**Shear modulus, elastic constant C11 and bulk modulus of crystals of space group R-3m**

The following data cover 9 crystals of space group R-3m. For each crystal they give the shear modulus, elastic constant C11 and bulk modulus, calculated with PET-OMAD-S in UPET.

```
crystal,shear modulus (GPa),C11 (GPa),bulk modulus (GPa)
MgCu3,30.67,155.2,101.1
Ca4Cu2PbBi,20.81,71.2,39.9
Y6ScGaN8,89.75,304.4,170.5
Hf5CN4,163.30,464.4,258.1
K5Br2Cl3,8.85,28.8,17.7
RbBiS2,23.27,73.4,39.5
MgHfBi2,21.65,85.4,56.8
Hf2AgN3,80.31,316.4,186.6
Ti3V2N5,150.32,461.4,272.9
```

At 464.4 GPa, the elastic constant C11 of Hf5CN4 is the highest in the set. At 28.8 GPa, that of K5Br2Cl3 is the lowest. The data show a tendency for the elastic constant C11 and the bulk modulus to move together. A crystal with a higher elastic constant C11 mostly has a higher bulk modulus. The trend does not hold for Hf5CN4 relative to Ti3V2N5. The elastic constant C11 is higher for Hf5CN4 (464.4 GPa) than for Ti3V2N5 (461.4 GPa). The bulk modulus of Hf5CN4 (258.1 GPa) is nonetheless lower than that of Ti3V2N5 (272.9 GPa).